# Films with (001) faces: ionisation energy, electron affinity and band gap

What follows is a table of 9 films with (001) faces. The ionisation energy, electron affinity and band gap in it were calculated at the optB88-vdW level with SIESTA 5.4.2. Before these calculations, the structures had been relaxed with a different method, PBEsol.

| crystal | crystal structure | film | ionisation energy (eV) | electron affinity (eV) | band gap (eV) |
|---|---|---|---|---|---|
| Y2O3(001) | P-42_1c | 11.7 Å | 4.09 | 1.4 | 2.6 |
| TiMoN2O2(001) | C2/m | 12.6 Å | 6.49 | 5.2 | 1.3 |
| Ta3N5(001) | Cmcm | 10.2 Å | 4.81 | 3.7 | 1.1 |
| Ge(001) | diamond | 7.1 Å, H-capped | 5.11 | 3.6 | 1.5 |
| TiO2(001) | Pnma | 9.0 Å | 6.61 | 4.0 | 2.6 |
| ZrGeO4(001) | I4_1/a | 10.5 Å | 7.63 | 3.8 | 3.8 |
| LaNbO4(001) | I4_1/a | 8.6 Å | 6.83 | 3.0 | 3.8 |
| Ba2PbO4(001) | I4/mmm | 13.3 Å | 3.70 | 2.2 | 1.5 |
| Hf3TiO8(001) | Immm | 10.1 Å | 6.96 | 5.4 | 1.5 |

There is a general tendency for the electron affinity to be larger when the ionisation energy is higher, but it is a tendency, not a strict rule. ZrGeO4(001) and TiMoN2O2(001) go against the trend. The ionisation energy is higher for ZrGeO4(001) (7.63 eV versus 6.49 eV), but the electron affinity of ZrGeO4(001) (3.8 eV) is smaller than that of TiMoN2O2(001) (5.2 eV). The mean electron affinity is 4.9 eV for the 3 crystals that contain titanium and 3.0 eV for all the others.